# Maximum gap near the Fermi level and defect formation energy across oxygen interstitials in crystals that contain tellurium

The table lists maximum gap near the Fermi level and defect formation energy for 9 oxygen interstitials in crystals that contain tellurium, calculated with PBEsol in VASP 6.6.1.

\begin{tabular}{lrrrr}
\hline
crystal & crystal structure & defect & max. gap near the Fermi level (eV) & defect formation energy (eV) \\
\hline
MgTe & wurtzite & O interstitial, cell of 37 atoms & 1.78 & -1.46 \\
ZnTe & wurtzite & O interstitial, cell of 37 atoms & 1.29 & -0.40 \\
Zn3Te2Se & P3m1 & O interstitial, cell of 37 atoms & 0.67 & -0.41 \\
Zn2TeSe & Cm & O interstitial, −1.5\% biaxial strain in the (11-20) plane, cell of 33 atoms & 0.61 & -0.23 \\
PbTe & rock salt & O interstitial, cell of 33 atoms & 0.47 & -0.62 \\
Al2TeC & R3m & O interstitial, cell of 65 atoms & 0.32 & -2.65 \\
Pb2TeS & R-3m & O interstitial, cell of 29 atoms & 0.30 & -0.45 \\
MgZn2Te3 & P3m1 & O interstitial, cell of 25 atoms & 1.22 & -1.57 \\
Cd2TeSe & Cm & O interstitial, cell of 25 atoms & 0.42 & -0.44 \\
\hline
\end{tabular}

Of the crystals listed, the O interstitial in Zn2TeSe has the highest defect formation energy (-0.23 eV) and the O interstitial in Al2TeC the lowest defect formation energy (-2.65 eV). In this set, the maximum gap near the Fermi level does not follow the defect formation energy in any clear way. Of the crystals listed, 3 contain selenium. Their mean defect formation energy is -0.36 eV, compared with -1.19 eV for the others.